**Minimum direct gap and formation energy for crystals that contain antimony**

The following 12 crystals that contain antimony are listed with their minimum direct gap and formation energy, as calculated in VASP with LAK.

| crystal | minimum direct gap (eV) | formation energy (eV/atom) |
|---|---|---|
| GaBSbP (P3m1) | 1.338 | -0.105 |
| AlGa3Sb4 (Cm) | 0.370 | -0.268 |
| KBeSb (P6_3/mmc) | 1.686 | -0.296 |
| AlGaIn2Sb3As (Amm2) | 0.191 | -0.312 |
| Al3Sb2As (P3m1) | 0.929 | -0.314 |
| Li3SbS4 (I-43m) | 2.711 | -0.887 |
| Cs2AgSbI6 (Fm-3m) | 1.712 | -1.119 |
| TlSbO3 (R-3) | 3.226 | -1.582 |
| NbIn2SbO8 (P2) | 3.238 | -2.236 |
| Ca2BiSbO6 (C2/m) | 3.617 | -2.309 |
| BaTaSbO6 (F-43m) | 3.384 | -2.671 |
| ScSbO4 (Cmmm) | 2.476 | -2.693 |

Crystals with a larger minimum direct gap mostly have a lower formation energy. Compare GaBSbP and AlGaIn2Sb3As: minimum direct gap 1.338 eV against 0.191 eV, formation energy -0.105 eV/atom against -0.312 eV/atom. Here the larger minimum direct gap comes with a formation energy that is higher. The mean formation energy is -2.298 eV/atom among the 5 crystals that contain oxygen and -0.472 eV/atom among the others. Of the crystals listed, GaBSbP has the highest formation energy and ScSbO4 the lowest.